### Values of mean nearest-neighbour distance, density and band gap for crystals of space group P-3m1

This table gives calculated mean nearest-neighbour distance, density and band gap for 10 crystals of space group P-3m1. The calculations used PBE and were run in Quantum ESPRESSO.

| crystal | mean nearest-neighbour distance (Å) | density (g/cm³) | band gap (eV) |
|---|---|---|---|
| LiAgSn2 | 2.7769 | 6.320 | 0.000 |
| FePd2 | 2.6339 | 10.278 | 0.000 |
| Fe3Co2Ni | 2.4563 | 8.263 | 0.000 |
| Mg3TeO2 | 2.3588 | 4.362 | 0.000 |
| AlGaCu2Se4 | 2.3497 | 4.871 | 0.447 |
| AlGaCu2S4 | 2.2192 | 3.777 | 0.890 |
| Rb4AuIrC4 | 2.2011 | 4.675 | 0.542 |
| HfW2N3 | 2.1829 | 15.162 | 0.000 |
| Na2ScInO4 | 2.1437 | 3.713 | 1.252 |
| Sc2O3 | 2.1100 | 4.094 | 3.447 |

There is a general tendency for the band gap to be smaller when the density is higher. The tendency does not hold for AlGaCu2Se4 and Mg3TeO2: AlGaCu2Se4 has the higher density of the two, 4.871 g/cm³ against 4.362 g/cm³, but its band gap, 0.447 eV, is larger than that of Mg3TeO2, 0.000 eV. The 3 crystals that contain oxygen have a mean band gap of 1.566 eV, compared with 0.268 eV for the rest.